# Tabulated elastic constant C33, density, minimum optical phonon frequency and elastic constant C13 of crystals that contain nitrogen

The table below lists the elastic constant C33, density, minimum optical phonon frequency and elastic constant C13 of 7 crystals that contain nitrogen, calculated with PET-OMAD-S in UPET.

| crystal | C33 (GPa) | density (g/cm³) | min. optical phonon at Γ (cm⁻¹) | C13 (GPa) |
|---|---|---|---|---|
| GaInAsN (P3m1) | 181.84 | 6.09 | 65.16 | 43.1 |
| Zr3CN (R3c) | 331.65 | 6.85 | 135.90 | 69.8 |
| ZrHfTiN3 (I4mm) | 477.90 | 9.11 | 143.65 | 110.8 |
| YAlGaN3 (P3m1) | 424.53 | 5.92 | 100.56 | 90.2 |
| ZrV2N3 (I4/mmm) | 426.32 | 6.65 | 76.85 | 110.0 |
| HfTi2Mo3N6 (P3m1) | 622.68 | 8.96 | 83.07 | 214.6 |
| GaInSb2N4 (R3m) | 81.91 | 6.56 | 71.66 | 94.0 |

Crystals with a higher density tend to have a higher elastic constant C13 as well. The comparison of Zr3CN with GaInSb2N4 departs from the trend: the density is 6.85 g/cm³ for Zr3CN and 6.56 g/cm³ for GaInSb2N4, but the elastic constant C13 is 69.8 GPa and 94.0 GPa, so Zr3CN has the lower value. Splitting the table by whether the crystals contain gallium gives a mean density of 6.19 g/cm³ for those 3 and 7.89 g/cm³ for the rest. With 9.11 g/cm³, the density of ZrHfTiN3 is the highest in the table. That of YAlGaN3, 5.92 g/cm³, is the lowest.